A table of density and mean nearest-neighbour distance for crystals of space group I4/mmm that contain tungsten

I calculated the density and mean nearest-neighbour distance of 14 crystals of space group I4/mmm that contain tungsten with PBE, using CP2K, and the values are collected below. Only the mean atomic mass is not a calculated quantity here, since it follows from the formula.

| crystal | density (g/cm³) | mean nearest-neighbour distance (Å) | mean atomic mass (u) |
|---|---|---|---|
| CrReW2O12 | 6.2 | 1.85 | 49.87 |
| K2WBr2Cl4 | 3.5 | 2.68 | 62.63 |
| Al3W | 7.2 | 2.71 | 66.20 |
| WSi2 | 9.7 | 2.61 | 80.00 |
| AlFe2W | 10.5 | 2.55 | 80.63 |
| ZrW2N3 | 12.9 | 2.14 | 83.49 |
| Hf4WN5 | 14.3 | 2.21 | 96.78 |
| Ga3W | 10.4 | 2.72 | 98.25 |
| WGe2 | 11.7 | 2.71 | 109.70 |
| Nb2W2Mo | 12.8 | 2.77 | 129.89 |
| W2Mo | 16.1 | 2.75 | 154.54 |
| AgW2 | 16.0 | 2.69 | 158.52 |
| TaW2 | 18.3 | 2.76 | 182.88 |
| W | 18.6 | 2.68 | 183.84 |

Crystals with a higher density mostly have a higher mean atomic mass as well. An exception to this tendency: ZrW2N3 has a density of 12.9 g/cm³, above the 10.4 g/cm³ of Ga3W, but its mean atomic mass (83.49 u) is lower than that of Ga3W (98.25 u). More room per atom explains why Ga3W is less dense than ZrW2N3. Its volume per atom of 15.6 Å³, against 10.7 Å³, more than makes up for its heavier atoms. I also see the tendency broken for Hf4WN5 against WGe2. With 14.3 g/cm³, Hf4WN5 has a higher density than WGe2 (11.7 g/cm³), while its mean atomic mass (96.78 u) is lower than that of WGe2 (109.70 u). Although the atoms of WGe2 are heavier than those of Hf4WN5, WGe2 has the lower density. This is because its volume per atom is larger (15.6 Å³ against 11.3 Å³). At the top of the range in density is W with 18.6 g/cm³, at the bottom K2WBr2Cl4 with 3.5 g/cm³.